### Table of crystals that contain cobalt: longitudinal speed of sound, Poisson's ratio, density and Young's modulus

The table lists the longitudinal speed of sound, Poisson's ratio, density and Young's modulus of 12 crystals that contain cobalt. All values were calculated with SevenNet-0 in SevenNet 0.13.0.

```json
[
  {"crystal": "CoHgPb4 (I422)", "longitudinal speed of sound (km/s)": 2.214, "Poisson's ratio": 0.442, "density (g/cm³)": 11.61, "Young's modulus (GPa)": 17},
  {"crystal": "In6Co2CuAu3 (P2/m)", "longitudinal speed of sound (km/s)": 3.308, "Poisson's ratio": 0.404, "density (g/cm³)": 9.75, "Young's modulus (GPa)": 48},
  {"crystal": "Co2Cu2AgAuSn2 (Pmmm)", "longitudinal speed of sound (km/s)": 3.788, "Poisson's ratio": 0.406, "density (g/cm³)": 10.52, "Young's modulus (GPa)": 67},
  {"crystal": "Fe2CoNi4Pd (Pmmm)", "longitudinal speed of sound (km/s)": 4.979, "Poisson's ratio": 0.366, "density (g/cm³)": 9.07, "Young's modulus (GPa)": 130},
  {"crystal": "TiTaNbCo9 (Amm2)", "longitudinal speed of sound (km/s)": 5.338, "Poisson's ratio": 0.368, "density (g/cm³)": 9.88, "Young's modulus (GPa)": 161},
  {"crystal": "GaFeCo2 (Heusler)", "longitudinal speed of sound (km/s)": 5.346, "Poisson's ratio": 0.354, "density (g/cm³)": 8.62, "Young's modulus (GPa)": 151},
  {"crystal": "Ti2Al5CoCuIr (Pm)", "longitudinal speed of sound (km/s)": 5.351, "Poisson's ratio": 0.407, "density (g/cm³)": 6.35, "Young's modulus (GPa)": 81},
  {"crystal": "FeCo3 (C2/m)", "longitudinal speed of sound (km/s)": 5.445, "Poisson's ratio": 0.370, "density (g/cm³)": 8.73, "Young's modulus (GPa)": 147},
  {"crystal": "TiCo6Mo (P4/mmm)", "longitudinal speed of sound (km/s)": 5.466, "Poisson's ratio": 0.372, "density (g/cm³)": 8.88, "Young's modulus (GPa)": 148},
  {"crystal": "CoNiMo2 (Pmmm)", "longitudinal speed of sound (km/s)": 5.652, "Poisson's ratio": 0.435, "density (g/cm³)": 9.77, "Young's modulus (GPa)": 103},
  {"crystal": "TiNbCo4 (F-43m)", "longitudinal speed of sound (km/s)": 5.683, "Poisson's ratio": 0.372, "density (g/cm³)": 8.32, "Young's modulus (GPa)": 150},
  {"crystal": "CoNi2RuSi8 (Cm)", "longitudinal speed of sound (km/s)": 5.703, "Poisson's ratio": 0.457, "density (g/cm³)": 5.08, "Young's modulus (GPa)": 38}
]
```

In most cases, a higher Poisson's ratio goes with a lower Young's modulus. Exceptions may occur. Against this tendency, the Young's modulus of CoNiMo2 (103 GPa) is higher than that of In6Co2CuAu3 (48 GPa), although CoNiMo2 has a higher Poisson's ratio (0.435 against 0.404). TiNbCo4 and Fe2CoNi4Pd also go against the tendency. TiNbCo4 has the higher Poisson's ratio (0.372 against 0.366). Yet its Young's modulus is higher than that of Fe2CoNi4Pd: 150 GPa against 130 GPa. The crystals that contain iron number 3. A mean Poisson's ratio of 0.363 is found for them, against 0.407 for the rest.